Here we list 9 crystals that contain nitrogen together with their densities of states near the Fermi level. The values are results of LAK calculations that we run in VASP 6.6.1. The crystal structures used here are relaxed beforehand with r2SCAN. The mean atomic mass needs no calculation, since the formula fixes it.

```
crystal,structure,DOS within 0.2 eV of the Fermi level (states/eV per atom),mean atomic mass (u)
ZrNb2MoN4,Cm,0.233,53.6
Zr4CN,Cmmm,0.517,65.2
Zr2WN3,P-3m1,0.448,68.1
In3AsN2,I-4m2,0.128,74.6
TaMoN2,Pmma,0.451,76.2
ScHf3N4,Pm-3m,0.245,79.6
TiWN,Cm,0.322,81.9
ZrW2N3,P-3m1,0.411,83.5
WMoN,P2/m,0.516,97.9
```

The mean atomic mass does not follow the density of states near the Fermi level in any clear way here. With 0.517 states/eV per atom and 0.516 states/eV per atom, Zr4CN and WMoN hardly differ in density of states near the Fermi level. Their mean atomic masses, 65.2 u and 97.9 u, differ clearly.